# Films that contain palladium: surface energy and mean nearest-neighbour distance

This table covers 12 films that contain palladium. Listed are surface energy and mean nearest-neighbour distance, calculated at the PET-MAD-S 1.6 level with UPET.

```
crystal,crystal structure,film,surface energy (J/m²),mean nearest-neighbour distance (Å)
Sr2PdO3(100),Immm,3.6 Å,1.03,2.14
ZnAl4Pd(11-20),R-3m,4.2 Å,1.30,2.49
HfPdSi(001),Pnma,3.8 Å,2.32,2.50
LaPd2Ge2(100),I4/mmm,4.4 Å,1.17,2.56
ZnPd(101),P4/mmm,4.4 Å,1.27,2.61
TaPd3(100),I4/mmm,3.9 Å,2.06,2.62
LaPd2Sb2(100),P4/nmm,9.4 Å,0.75,2.74
PdBi(11-20),NiAs type,8.6 Å,0.79,2.77
PdPb4(110),Ccce,11.8 Å,0.53,2.80
Au2Pd(001),I4/mmm,5.9 Å,1.06,2.80
Ag2Pd(001),Immm,17.3 Å,1.18,2.81
Hf4CdPd(100),C2/m,5.9 Å,2.86,2.87
```

Across these crystals, mean nearest-neighbour distance and surface energy vary without a clear connection. A similar mean nearest-neighbour distance does not mean a similar surface energy: ZnAl4Pd(11-20) and HfPdSi(001) have 2.49 Å and 2.50 Å, but 1.30 J/m² and 2.32 J/m².